Results for crystals that contain antimony, elastic constant C11, formation energy, density and volume per atom

The table below lists the elastic constant C11, formation energy, density and volume per atom of 8 crystals that contain antimony, all calculated with rev-vdW-DF2 in VASP.

| crystal | structure | C11 (GPa) | formation energy (eV/atom) | density (g/cm³) | volume per atom (Å³) |
|---|---|---|---|---|---|
| B3SbN2 | R32 | 279.9 | −0.369 | 3.45 | 14.615 |
| BSb | P-6m2 | 250.1 | 0.877 | 4.82 | 22.853 |
| BiSbS3 | R3m | 93.9 | −0.411 | 5.63 | 25.175 |
| ScSbSe3 | R3m | 87.5 | −0.982 | 5.27 | 25.420 |
| Sb4Se3 | R-3m | 85.5 | −0.193 | 6.08 | 28.234 |
| BiSbSe3 | R3m | 85.0 | −0.331 | 6.73 | 27.999 |
| BiSbTe3 | R3m | 71.9 | −0.175 | 7.03 | 33.708 |
| Ag2PbSbI | P3m1 | 49.8 | −0.116 | 7.44 | 29.995 |

As a rough rule in this table, the elastic constant C11 is lower for crystals whose density is higher, although not every pair follows it. One pair that goes against the trend is BiSbS3 and ScSbSe3. The density is 5.63 g/cm³ for BiSbS3 and 5.27 g/cm³ for ScSbSe3, while the elastic constant C11 is 93.9 GPa and 87.5 GPa, so the elastic constant C11 of BiSbS3 is higher despite its higher density. The elastic constant C11 decreases monotonically through BiSbS3 93.9 GPa, BiSbSe3 85.0 GPa, BiSbTe3 71.9 GPa, which differ only by one element moving down its group.